Listed below are the density, elastic constant C44 and maximum zone-centre phonon frequency without LO shift of 17 crystals of space group P-6m2, as calculated with r2SCAN in the unnamed code.

```
crystal,density (g/cm³),C44 (GPa),"max. phonon at Γ, no LO shift (cm⁻¹)"
Cu3Pd3Sn2,10.2,49,215.50
Ni2SeS,6.7,3,243.18
Al3Cd,4.6,30,320.57
SrMgSi,2.8,20,340.29
Cr3Ge2,7.3,63,378.08
W2SiGe,12.7,204,431.13
VW3N4,14.0,155,586.51
ZrHf3N4,12.1,128,644.85
Mo2AlC,7.3,167,645.72
Ta2VN3,12.5,240,649.84
NbAlWC,9.5,158,651.08
Zr2TaNbN4,9.4,139,653.70
NbMo2CN2,8.6,217,672.51
Ta2NbCN2,12.4,187,674.11
HfTi2NbN4,8.5,107,681.97
LuGaIn2O6,7.4,70,688.70
Al2InCuO4,5.7,49,821.59
```

Values of the elastic constant C44 range from 3 GPa for Ni2SeS to 240 GPa for Ta2VN3. A broad positive relation between density and elastic constant C44 is seen: the crystals with a higher density mostly show a higher elastic constant C44. One deviation is seen for Cu3Pd3Sn2 compared with Mo2AlC: the density is higher for Cu3Pd3Sn2 (10.2 g/cm³) than for Mo2AlC (7.3 g/cm³), whereas the elastic constant C44 of Cu3Pd3Sn2 (49 GPa) is lower than that of Mo2AlC (167 GPa). A similar density does not imply a similar elastic constant C44, as shown by NbMo2CN2 (8.6 g/cm³, 217 GPa) and HfTi2NbN4 (8.5 g/cm³, 107 GPa).